Below are volume per atom and net spin moment per atom of 13 crystals of four elements. They come from PBE+U calculations run in VASP.

```
crystal	structure	volume per atom (Å³)	net moment per atom (μB)
BaSr2Mn2O6	I4/mmm	14.8	0.727
Sr3MnAlO6	C2/c	13.9	0.364
K2V2Al2O7	Cm	18.9	0.308
Cr4FePbO8	I-4m2	12.2	0.286
Ba3CoRu2O9	P-3m1	13.7	0.267
RbVZnF6	Imma	16.4	0.222
Cs3Rb5MnO6	Cc	27.1	0.200
Ba4In2Ni2O9	Fmmm	17.1	0.000
Li2ZnCoF7	Imma	11.9	0.000
RbScV2O7	P2/c	13.9	0.000
Na2GaFeF7	Imma	13.4	0.000
VTlGe3O9	P-6c2	15.3	0.000
FePb2O3F	P4/nmm	15.0	0.000
```

Between the net spin moment per atom and the volume per atom, this table shows no clear connection. The 3 crystals that contain manganese have a mean net spin moment per atom of 0.430 μB. The others average 0.108 μB.